Data: Debye temperature, elastic constant C13 and bulk modulus of crystals of four elements

The table lists Debye temperature, elastic constant C13 and bulk modulus for 15 crystals of four elements, calculated with SevenNet-l3i5 in SevenNet.

```
crystal             elastic Debye temperature (K)  C13 (GPa)  bulk modulus (GPa)
In2NiPdSn4 (P-3m1)                          146.4         47                  55
Y2Sc2AlN5 (R3m)                             635.9         98                 179
Mg2AlGa3O8 (R-3m)                           611.2         93                 166
BaCaRu2O6 (P4/mmm)                          419.1        119                 156
SnPbSO2 (P4/mmm)                            330.4         39                  96
ScAlSiO (R-3m)                              409.6         70                  84
Mn2Cd2Te3Se (P3m1)                          144.8         38                  48
MgZnCd2O4 (P3m1)                            316.1         85                 104
LuSc2AlO6 (R3)                              554.4         99                 168
Cd2BiSbO6 (R3)                              300.3         66                 104
Hf4CrCN4 (R3m)                              360.4        170                 233
GaHgSbTe (R3m)                              148.1         19                  31
MgZnCdTe3 (P3m1)                            175.5         23                  36
La2SnPbO6 (R-3)                             303.9         45                  89
Ba2SrZr3O9 (P-3m1)                          518.0        100                 150
```

In most cases, the higher the elastic constant C13, the higher the bulk modulus. BaCaRu2O6 and Y2Sc2AlN5 depart from this. The elastic constant C13 of BaCaRu2O6 is higher (119 GPa against 98 GPa), but its bulk modulus is lower (156 GPa against 179 GPa).

Compared with SnPbSO2, In2NiPdSn4 too has the higher elastic constant C13 (47 GPa against 39 GPa) but a bulk modulus that is lower (55 GPa against 96 GPa). The 3 crystals that contain tellurium have a mean elastic constant C13 of 27 GPa, the others one of 86 GPa. Calculations of this kind do not determine which crystals can be made. Some of those listed exist only on paper.